I ran r2SCAN calculations in GPAW 26.7.0 for 11 films with (11-20) faces, and the table gives the resulting density of states near the Fermi level and work function. The structures were not relaxed in these runs, as that had already been done with PBEsol.

```
crystal           crystal structure                     film  DOS within 0.2 eV of the Fermi level (states/eV per atom)  work function (eV)
TlAuP2(11-20)                   R3m                    4.0 Å                                                       0.46               5.171
AuSnBi(11-20)                  P3m1                    6.3 Å                                                       0.46               4.364
Y2C(11-20)                        –    7 Å, Y at the surface                                                       0.75               2.789
LiSn2As2(11-20)                   –   8 Å, Sn at the surface                                                       0.25               4.133
Sc5Hf2B14(11-20)                  –  11 Å, Hf at the surface                                                       0.39               4.130
YSi2(11-20)                  P6/mmm                   10.2 Å                                                       0.35               3.839
GaInTe2(11-20)                 R-3m                    8.5 Å                                                       0.35               4.680
CaAlSi(11-20)                 P-6m2                   10.5 Å                                                       0.42               4.243
CuSn(11-20)               NiAs type                    8.2 Å                                                       0.42               4.595
Si3C(11-20)                    P3m1                   11.8 Å                                                       0.15               4.668
ScB2(11-20)                       –  11 Å, Sc at the surface                                                       0.34               3.768
```

In terms of work function, TlAuP2(11-20) was at the top with 5.171 eV and Y2C(11-20) at the bottom with 2.789 eV. I could not see any clear link between the density of states near the Fermi level and the work function in these results.